Computed minimum direct gaps for a set of crystals that contain indium

Calculations with PBE0@PBE in GPAW 26.7.0 supply the minimum direct gaps of the 14 crystals that contain indium shown below. All structures used here were first relaxed with PBE. The values of mean atomic mass are taken from the formula of each crystal and were not calculated.

```
crystal            mean atomic mass (u)  minimum direct gap (eV)
Na3In2Cl5 (C2/m)                  47.59                    4.413
Ga2InN3 (R3)                      49.38                    2.381
GaInP2 (R3m)                      61.62                    1.849
GaInAsP (R3m)                     72.61                    1.357
GaInS3 (R-3)                      56.14                    1.908
Li4GaIn3Se8 (R3m)                 67.11                    1.609
YAl2InN4 (P3m1)                   39.21                    3.125
AlInO3 (R-3c)                     37.96                    4.181
AlInP2 (P3m1)                     50.94                    2.915
InAlSb2 (P3m1)                    96.33                    1.422
Ga3InO6 (Cm)                      42.00                    3.606
TaInO4 (Cmmm)                     59.96                    5.011
InAlN2 (R3m)                      42.45                    2.388
Al3GaIn2Sb6 (Cm)                  92.57                    1.289
```

In general, a higher mean atomic mass is accompanied by a smaller minimum direct gap, though the relation is not strict. Compare TaInO4 and InAlN2: the mean atomic mass is higher for TaInO4 (59.96 u against 42.45 u), whereas the minimum direct gap of TaInO4 is larger (5.011 eV against 2.388 eV). This does not follow the tendency. An additional case of this kind is given by Na3In2Cl5 and YAl2InN4, for which the higher mean atomic mass belongs to Na3In2Cl5 (47.59 u, compared with 39.21 u for YAl2InN4), whereas the minimum direct gap of Na3In2Cl5 is larger (4.413 eV, compared with 3.125 eV). The values of minimum direct gap lie between 1.289 eV, found for Al3GaIn2Sb6, and 5.011 eV, found for TaInO4. Of the crystals listed, 3 contain oxygen. Their mean minimum direct gap is 4.266 eV, compared with 2.241 eV for the others.